This table holds Fermi velocity and density of states near the Fermi level for 6 crystals of three elements. The calculations used PBEsol as implemented in FLEUR. The structures were relaxed beforehand with r2SCAN. The mean atomic mass was not computed. It is taken from each formula.

```
crystal  structure  mean Fermi velocity (×10⁵ m/s)  mean atomic mass (u)  DOS within 0.2 eV of the Fermi level (states/eV per atom)
NbMoN2       P-6m2                           4.874                 54.22                                                       0.45
TaAlRu2     P4/mmm                           4.723                102.52                                                       0.23
TiSiN2        R-3m                           3.925                 25.99                                                       0.15
NiRuSi2       P4mm                           2.599                 53.98                                                       0.45
TlCuO2       P-4m2                           1.330                 74.98                                                       0.69
BaNiIr2        R3m                           1.102                145.12                                                       1.02
```

- Of all crystals here, NbMoN2 has the highest Fermi velocity (4.874 ×10⁵ m/s) and BaNiIr2 the lowest Fermi velocity (1.102 ×10⁵ m/s).
- The Fermi velocity and the density of states near the Fermi level mostly run against each other: a higher Fermi velocity usually means a lower density of states near the Fermi level.
- Compare NbMoN2 and TiSiN2. NbMoN2 has a higher Fermi velocity (4.874 ×10⁵ m/s, against 3.925 ×10⁵ m/s for TiSiN2), but a higher density of states near the Fermi level (0.45 states/eV per atom, against 0.15 states/eV per atom).